Crystals that contain tungsten: formation energy and volume per atom

The table below lists the formation energy and volume per atom of 12 crystals that contain tungsten, which we calculate with r2SCAN+D3(BJ)-ATM in the unnamed plane-wave code. The formula gives the mean atomic mass, so no calculation enters it.

```
crystal   structure  mean atomic mass (u)  formation energy (eV/atom)  volume per atom (Å³)
TaW2CN2          Cm                 98.11                     −0.6527                10.392
Ti3WO8         Immm                 37.95                     −2.9988                10.627
Ru3WO8         Immm                 51.25                     −1.4843                10.686
Hf3WO8         Immm                 70.61                     −3.2092                12.213
WMoS4         P-6m2                 68.01                     −1.0303                18.171
VWSeS3         P3m1                 68.32                     −0.9573                18.503
W3SnS8         Imm2                 77.23                     −0.6499                19.468
NbWSeS3        P3m1                 75.32                     −1.0371                19.508
WSeS             Pm                 98.29                     −0.8037                19.508
WSnSeS3        P3m1                 79.62                     −0.4620                20.965
WSe2         Pmn2_1                113.93                     −0.5281                21.487
W4Te3Se5         Pm                126.08                     −0.4040                22.831
```

The formation energy ranges from −3.2092 eV/atom for Hf3WO8 to −0.4040 eV/atom for W4Te3Se5. In most cases, a higher mean atomic mass goes together with a higher formation energy. The tendency does not hold for Hf3WO8 and Ru3WO8. With 70.61 u against 51.25 u, Hf3WO8 has the higher mean atomic mass, yet its formation energy (−3.2092 eV/atom) is lower than that of Ru3WO8 (−1.4843 eV/atom).